Results for crystals of space group P4mm: density and c-axis product of resistivity and mean free path

The table lists the density and c-axis product of resistivity and mean free path of 13 crystals of space group P4mm, which I calculated with r2SCAN in the unnamed code.

```
crystal,density (g/cm³),c-axis product of resistivity and mean free path (×10⁻¹⁶ Ω m²)
Ti2Mo2SiGe,6.8,20.03
TaAlRhRu,11.8,9.03
Al3NiCuPt,8.5,14.94
Ni2Ir2SiGe,13.1,10.00
Pt2SiGe,13.3,21.62
Cu2AgPt,12.9,11.38
TiCuRuW,11.5,46.62
TiTaAlW,11.1,23.11
Ti2CuRu,7.5,8.80
HfTaNbRu3,13.0,8.54
Ni2Pd2SiGe,9.2,30.03
TiTaNbRu3,11.3,9.09
AlCuIrRu,12.2,23.37
```

I find no clear link between the density and the c-axis product of resistivity and mean free path in this set. TiCuRuW has the largest c-axis product of resistivity and mean free path in the table (46.62 ×10⁻¹⁶ Ω m²), and HfTaNbRu3 has the smallest c-axis product of resistivity and mean free path (8.54 ×10⁻¹⁶ Ω m²). For TiCuRuW the density is 11.5 g/cm³ and the c-axis product of resistivity and mean free path 46.62 ×10⁻¹⁶ Ω m². For TiTaNbRu3 the density is similar at 11.3 g/cm³, but the c-axis product of resistivity and mean free path is clearly different at 9.09 ×10⁻¹⁶ Ω m².